I used VASP with PBE to calculate the density and maximum atomic spin moment of 10 crystals of space group P3m1. The table collects the results. Unlike the other columns, the mean atomic mass comes from the formula, not from the calculations.

| crystal | density (g/cm³) | max. spin moment of an atom (μB) | mean atomic mass (u) |
|---|---|---|---|
| BeNiO2 | 4.732 | 1.48 | 25 |
| TiSiSnC | 4.772 | 0.17 | 52 |
| ZnCoO2 | 5.333 | 2.52 | 39 |
| Zn2Cd3CuO6 | 5.982 | 0.48 | 52 |
| TaCrP2 | 6.791 | 1.71 | 74 |
| AlNi2Ag | 7.681 | 0.35 | 63 |
| TaVC2 | 8.438 | 0.37 | 64 |
| CoNiGe | 8.957 | 0.56 | 63 |
| Co3Ni2Pd5 | 10.274 | 2.01 | 83 |
| Co7Ir3 | 13.335 | 1.75 | 99 |

In most pairs of crystals, the one with the higher density also has the higher mean atomic mass. One deviation concerns CoNiGe and TaCrP2: with 8.957 g/cm³ against 6.791 g/cm³, CoNiGe has the higher density, yet its mean atomic mass, 63 u, is lower than the 74 u of TaCrP2. Because the atoms of TaCrP2 occupy 18.03 Å³ each and those of CoNiGe occupy 11.76 Å³, TaCrP2 ends up less dense, even with the larger mean atomic mass. No crystal here has a density above that of Co7Ir3 (13.335 g/cm³) or below that of BeNiO2 (4.732 g/cm³).